## Table of mean nearest-neighbour distance and elastic constant C33 for crystals that contain antimony

For 11 crystals that contain antimony the mean nearest-neighbour distance and elastic constant C33 were computed with r2SCAN, using the unnamed code, and the results are listed below.

```
crystal      structure  mean nearest-neighbour distance (Å)  C33 (GPa)
BaSr3Sb2O         I4mm                                2.921       58.6
BaSr2CaSb2O       I4mm                                2.825       45.9
InAlSb2           P3m1                                2.728      105.1
In4GeSb2Se       I-42m                                2.699       65.2
In5Sb2P3         I-4m2                                2.635       80.8
AlIn3Sb3P          R3m                                2.600       99.0
In2CuSbSe2       I-4m2                                2.585       65.5
LaZnSbO         P4/nmm                                2.562       84.1
Ga2InSbAs2        P3m1                                2.537      122.2
Ga6Sb3As2P        P3m1                                2.501      129.5
K4TaSbO6            P3                                2.177      130.2
```

Looking at the elastic constant C33, the range runs from 45.9 GPa for BaSr2CaSb2O up to 130.2 GPa for K4TaSbO6. On the whole, the mean nearest-neighbour distance goes down as the elastic constant C33 goes up: where the elastic constant C33 is higher, the mean nearest-neighbour distance is usually smaller. InAlSb2 goes against this. Its elastic constant C33 is higher than that of In2CuSbSe2 (105.1 GPa against 65.5 GPa), yet its mean nearest-neighbour distance is larger (2.728 Å against 2.585 Å). It is worth remembering that a calculation of this type cannot say whether a crystal can be made. Some of the ones listed here exist only on paper.